The minimum direct gaps of 9 crystals that contain oxygen are shown below. They were computed with GPAW at the PBE0@PBE level. The geometries come from an earlier relaxation with PBEsol. The mean atomic mass depends only on the formula. The calculations do not affect it.

| crystal | minimum direct gap (eV) | mean atomic mass (u) |
|---|---|---|
| WO3 (ReO3 type) | 3.79 | 58.0 |
| Nb2PbO6 (R3) | 5.24 | 54.3 |
| MgTa2O6 (P4_2/mnm) | 5.50 | 53.6 |
| Rb3TaNb2O9 (Cm) | 5.17 | 51.1 |
| BaSrZr2O6 (Amm2) | 6.18 | 50.3 |
| SrCaO2 (Pnma) | 5.50 | 39.9 |
| Li2TaNbO6 (R-3) | 5.59 | 38.4 |
| GeO2 (P3_121) | 6.13 | 34.9 |
| Si2SnO6 (C222) | 5.92 | 30.1 |

- Crystals with a higher mean atomic mass mostly have a smaller minimum direct gap.
- Compare BaSrZr2O6 and Li2TaNbO6. The mean atomic mass is 50.3 u for BaSrZr2O6 and 38.4 u for Li2TaNbO6. The minimum direct gap is 6.18 eV for BaSrZr2O6 and 5.59 eV for Li2TaNbO6. So BaSrZr2O6 has the higher mean atomic mass but the larger minimum direct gap.
- Among these crystals, the minimum direct gap is largest for BaSrZr2O6 and smallest for WO3. The values are 6.18 eV and 3.79 eV.